## Sheets that contain selenium, minimum direct gap and mean nearest-neighbour distance

Calculated minimum direct gap and mean nearest-neighbour distance of 9 sheets that contain selenium are given below. Method: r2SCAN+D3(BJ). Program: VASP 6.6.1.

| crystal | form | minimum direct gap (eV) | mean nearest-neighbour distance (Å) |
|---|---|---|---|
| Ga4Se3S | single layer | 2.64 | 2.4066 |
| BiSbSe3 | 2 layers | 0.66 | 2.8548 |
| ZrSeS | 5 layers | 1.38 | 2.6052 |
| Al8Te2Se3S3 | single layer | 1.70 | 2.4234 |
| PtSe2 | single layer | 1.80 | 2.5081 |
| In2SeS | turned 180°, S over Se | 1.82 | 2.5827 |
| BiSb3Te2Se4 | single layer | 1.25 | 2.8131 |
| In6Se5S | 2 layers | 1.57 | 2.6141 |
| Ga2InSe3 | 2 layers | 1.71 | 2.4987 |

Mean nearest-neighbour distance ranges from 2.4066 Å for Ga4Se3S to 2.8548 Å for BiSbSe3. Mean nearest-neighbour distance and minimum direct gap tend to move in opposite directions: where mean nearest-neighbour distance is larger, minimum direct gap is mostly smaller. Against the tendency: mean nearest-neighbour distance 2.5827 Å for In2SeS and 2.4234 Å for Al8Te2Se3S3, minimum direct gap 1.82 eV and 1.70 eV. The minimum direct gap of In2SeS is thus larger despite its larger mean nearest-neighbour distance. Ga4Se3S and Al8Te2Se3S3 have nearly the same mean nearest-neighbour distance (2.4066 Å and 2.4234 Å) but clearly different minimum direct gaps (2.64 eV and 1.70 eV).